The table below lists the distance to the site's neighbours, substitution energy and change in volume per atom of 11 point defects in crystals that contain indium, all calculated with PBEsol in GPAW.

\begin{tabular}{lrrrrr}
\hline
crystal & crystal structure & defect & mean distance to neighbours (Å) & substitution energy (eV) & change in volume (\%) \\
\hline
NaInSe2 & R-3m & As-doped, cell of 28 atoms & 2.88 & 2.167 & 0.28 \\
In4SnS8 & R3m & Sb-doped, cell of 26 atoms & 2.97 & 1.916 & 0.59 \\
AlIn3As2P2 & Cmm2 & Sn-doped, cell of 32 atoms & 2.69 & 1.678 & 1.45 \\
In3As2P & P3m1 & Si-doped, cell of 24 atoms & 2.56 & 1.477 & 0.25 \\
AlGa2InS6 & R3 & Ge-doped, cell of 30 atoms & 2.53 & 1.223 & 0.81 \\
ScInCu2 & Heusler & Mn-doped, cell of 32 atoms & 2.77 & 1.132 & 0.46 \\
InCuSe2 & I-42d & Sn-doped, cell of 32 atoms & 2.71 & 0.911 & 0.75 \\
Al5InSb6 & C222 & Hg-doped, cell of 24 atoms & 2.77 & 0.787 & 0.92 \\
InCuF4 & C2/m & Ge-doped, cell of 30 atoms & 2.22 & 0.653 & -2.93 \\
AlInP2 & R3m & S-doped, cell of 28 atoms & 2.53 & 0.324 & 0.11 \\
Nb2InC & P6\_3/mmc & N-doped, cell of 32 atoms & 2.16 & -0.853 & -0.36 \\
\hline
\end{tabular}

Of the crystals in the table, As-doped NaInSe2 had the highest substitution energy, at 2.167 eV, and N-doped Nb2InC the lowest substitution energy, at -0.853 eV. The substitution energy and the distance to the site's neighbours mostly rose together: crystals with a higher substitution energy generally showed a larger distance to the site's neighbours. The tendency did not hold for Si-doped In3As2P and Hg-doped Al5InSb6. Although the substitution energy of Si-doped In3As2P was higher (1.477 eV, compared with 0.787 eV), its distance to the site's neighbours came out smaller (2.56 Å, compared with 2.77 Å).

All defects were treated as neutral. Their energies were taken relative to the pure elements, with which the atoms were exchanged.